# Crystals that contain arsenic: minimum direct gaps

I ran rev-vdW-DF2 calculations in CP2K for 10 crystals that contain arsenic, and the table collects their minimum direct gaps. Before these calculations, the structures had been relaxed with PBEsol. I took the mean atomic mass straight from the formula, not from the calculations.

```
crystal      structure  minimum direct gap (eV)  mean atomic mass (u)
AlCuAs2P2           C2                    1.228                  50.4
Al2GaAs3          Imm2                    1.367                  58.1
Al2AsP             R3m                    2.213                  40.0
Al2Ga3Sb4As         Cm                    0.423                  82.5
SrZnAsF         P4/nmm                    0.657                  61.7
CaZnAsF         P4/nmm                    1.069                  49.8
Ga2In3As2P3       Imm2                    0.233                  72.7
Al3InSb3As         R3m                    0.757                  79.5
Al2SbAs           P3m1                    0.336                  62.7
Al3As3N8            Pm                    0.977                  29.8
```

Sorting by mean atomic mass puts the crystals roughly, but not exactly, in order of falling minimum direct gap. One case against the trend: for Al2GaAs3 the mean atomic mass is 58.1 u and the minimum direct gap is 1.367 eV, for Al3As3N8 the mean atomic mass is 29.8 u and the minimum direct gap is 0.977 eV. The higher mean atomic mass here comes with the larger minimum direct gap. Minimum direct gap ranges from 0.233 eV for Ga2In3As2P3 up to 2.213 eV for Al2AsP.